### Table of surface energy and electron affinity, films with (11-20) faces

Below are the surface energy and electron affinity of 11 films with (11-20) faces, each obtained from an r2SCAN calculation in VASP 6.6.1.

| crystal | crystal structure | film | surface energy (J/m²) | electron affinity (eV) |
|---|---|---|---|---|
| CsLiS(11-20) | P6_3/mmc | 6.4 Å | 0.4 | 1.424 |
| K2PtC2(11-20) | P-3m1 | 12.7 Å | 0.5 | 2.023 |
| CaZnO2(11-20) | R-3m | 6.4 Å | 1.3 | 2.287 |
| SrCuSb(11-20) | P6_3/mmc | 4.5 Å | 0.8 | 2.580 |
| LiTaO2(11-20) | P6_3/mmc | 4.3 Å | 2.4 | 3.093 |
| MgZn2N2(11-20) | P-3m1 | 6.6 Å | 1.4 | 3.570 |
| GeSn4Te4Se(11-20) | R3m | 4.3 Å | 0.2 | 3.792 |
| AlInAs2(11-20) | P3m1 | 12.4 Å | 0.6 | 3.851 |
| Al2PN(11-20) | R3m | 5.2 Å | 0.9 | 4.163 |
| InSb(11-20) | wurtzite | 7.0 Å | 0.4 | 4.196 |
| ZnCuTeS(11-20) | R3m | 7.6 Å | 0.4 | 5.271 |

ZnCuTeS(11-20) has the largest electron affinity in the table (5.271 eV), and CsLiS(11-20) has the smallest electron affinity (1.424 eV). In this set, the electron affinity is no guide to the surface energy.